Values of mean nearest-neighbour distance and minimum optical phonon frequency for crystals that contain gallium

The following table covers 10 crystals that contain gallium. It shows their calculated mean nearest-neighbour distance and minimum optical phonon frequency, obtained with PBEsol in the unnamed plane-wave code. Keep in mind that the mean atomic mass is fixed by the formula. It is not an outcome of the calculations.

```
crystal     structure  mean nearest-neighbour distance (Å)  mean atomic mass (u)  min. optical phonon at Γ (cm⁻¹)
GaNi5As        P4/mmm                               2.3625                    63                           143.76
Ga2InP3         I-4m2                               2.3948                    58                            71.94
AlGa3P4           R3m                               2.3569                    45                            63.89
Ga2AsP             Pm                               2.3836                    61                            57.92
Ga2SbAs        Pmn2_1                               2.4951                    84                            50.04
Al2Ga2SbP3       Amm2                               2.3990                    51                            47.77
GaIn5As6         P31m                               2.5579                    91                            40.07
Ga4InAs5          R3m                               2.4636                    77                            36.47
Mg2GaAgTe4      I-42m                               2.6850                    92                            36.45
AlGa3InSb5        R3m                               2.6649                    96                            28.77
```

The minimum optical phonon frequency and the mean nearest-neighbour distance tend to move in opposite directions. A crystal with a higher minimum optical phonon frequency usually has a smaller mean nearest-neighbour distance. The tendency does not hold everywhere. Take GaNi5As and AlGa3P4. The minimum optical phonon frequency of GaNi5As is 143.76 cm⁻¹ and that of AlGa3P4 is 63.89 cm⁻¹, so GaNi5As has the higher minimum optical phonon frequency. Even so, the mean nearest-neighbour distance of GaNi5As is larger than that of AlGa3P4, 2.3625 Å compared with 2.3569 Å.